This table gives the minimum direct gaps for 8 crystals that contain barium. The values come from calculations with DD-PBE0, done in VASP 6.6.1. Keep in mind where the structures come from. They were relaxed earlier with PBEsol. A note on the mass column. No calculation is needed for it. It comes from the chemical formula alone.

<table>
<tr><th>crystal</th><th>structure</th><th>mean atomic mass (u)</th><th>minimum direct gap (eV)</th></tr>
<tr><td>Ba2NiPtO6</td><td>P3m1</td><td>62</td><td>2.54</td></tr>
<tr><td>Ba2TiPbO6</td><td>Fm-3m</td><td>63</td><td>3.08</td></tr>
<tr><td>Ba2ZrTiO6</td><td>Fm-3m</td><td>51</td><td>3.97</td></tr>
<tr><td>Ba2HfTiO6</td><td>Fm-3m</td><td>60</td><td>4.09</td></tr>
<tr><td>Ba2BiAsO6</td><td>Fm-3m</td><td>65</td><td>4.11</td></tr>
<tr><td>Ba2BiSbO6</td><td>R-3</td><td>70</td><td>4.18</td></tr>
<tr><td>Ba2BiPO6</td><td>Fm-3m</td><td>61</td><td>4.73</td></tr>
<tr><td>Ba2TiSnO6</td><td>Fm-3m</td><td>54</td><td>4.85</td></tr>
</table>

In this table, knowing the mean atomic mass of a crystal tells you little about its minimum direct gap. The two are not clearly linked. Start with the extremes. Ba2TiSnO6 has the largest minimum direct gap in the table, at 4.85 eV. Ba2NiPtO6 has the smallest, at 2.54 eV.

These results say nothing about whether each crystal can be made. A few of them are known only on paper.